Using LDA as implemented in Elk, we computed the minimum direct gaps of 6 crystals that contain sulfur, and the table shows them side by side. The structures themselves come from an earlier relaxation with PBE. The mean atomic mass is not a calculated result. It follows directly from the chemical formula.

| crystal | mean atomic mass (u) | minimum direct gap (eV) |
|---|---|---|
| GeSnTeS (Cm) | 87.8 | 0.438 |
| GaHgS2Cl (P2/m) | 74.0 | 0.709 |
| CdPbS2 (R-3m) | 95.9 | 0.977 |
| LiBS2 (R3m) | 20.5 | 1.048 |
| SnS2 (I-42d) | 60.9 | 1.684 |
| CaS (P6_3/mmc) | 36.1 | 2.797 |

Sorting the table by mean atomic mass reveals a broad trend: crystals with a higher mean atomic mass mostly have a smaller minimum direct gap. The rule does not hold for every pair. CdPbS2 has a higher mean atomic mass than GeSnTeS (95.9 u against 87.8 u), yet a larger minimum direct gap (0.977 eV against 0.438 eV). The largest minimum direct gap in the table belongs to CaS, at 2.797 eV, and the smallest minimum direct gap to GeSnTeS, at 0.438 eV.